Calculated band gaps of crystals of four elements

For 6 crystals of four elements, the band gaps were calculated with PBE, using FLEUR MaX-R8.1. The results are given in the table below. The structures used here come from an earlier relaxation with PBEsol. The mean atomic mass in the table is not a result of the calculations. It follows directly from the formula.

```
crystal       structure  mean atomic mass (u)  band gap (eV)
VWCN               P3m1                 65.20           0.00
Si4GePbN8         F-43m                 36.02           1.94
Sr2Zn3As2O2      I4/mmm                 61.47           0.70
Mg2ZnCdO4          C2/m                 36.30           1.95
Al2GaInN4         P-42m                 36.82           1.94
Pd2Pt3Si3Ge2       Cmmm                102.76           0.00
```

The band gap and the mean atomic mass mostly move in opposite directions. A crystal with a larger band gap usually has a lower mean atomic mass. Comparing Mg2ZnCdO4 with Si4GePbN8 shows an exception. The band gap of Mg2ZnCdO4 is larger (1.95 eV against 1.94 eV), while its mean atomic mass is higher (36.30 u against 36.02 u).